We look at 6 crystals of space group P3m1 in this table. The Debye temperature, elastic constant C44, c-axis lattice thermal conductivity at 300 K and density were calculated with PET-OMat-S, using UPET.

```
crystal      elastic Debye temperature (K)  C44 (GPa)  c-axis lattice thermal conductivity at 300 K (W/(m K))  density (g/cm³)
Mg2SeS                               284.6      15.26                                                    13.0              2.7
AlGaBP3                              543.0      50.99                                                    20.0              3.1
Al3Ga2InP6                           427.7      36.53                                                    18.6              3.3
Zn2Cd2Te3Se                          180.3      14.32                                                     1.7              5.4
In2AsP                               257.1      23.64                                                    30.7              5.0
Ga3InSb2As2                          250.9      24.01                                                    12.2              5.2
```

Crystals with a higher density tend to have a lower Debye temperature. Compare AlGaBP3 with Mg2SeS. The density is 3.1 g/cm³ for AlGaBP3 and 2.7 g/cm³ for Mg2SeS. By the tendency, you would expect the opposite of what we find: the Debye temperature of AlGaBP3 is higher, 543.0 K against 284.6 K.

The Debye temperature spans a range from 180.3 K for Zn2Cd2Te3Se to 543.0 K for AlGaBP3. The mean Debye temperature is 409.3 K for the 3 crystals that contain phosphorus. It is 238.6 K for all the others. Some of these crystals exist only on paper. Calculations of this kind cannot show which of them can be made.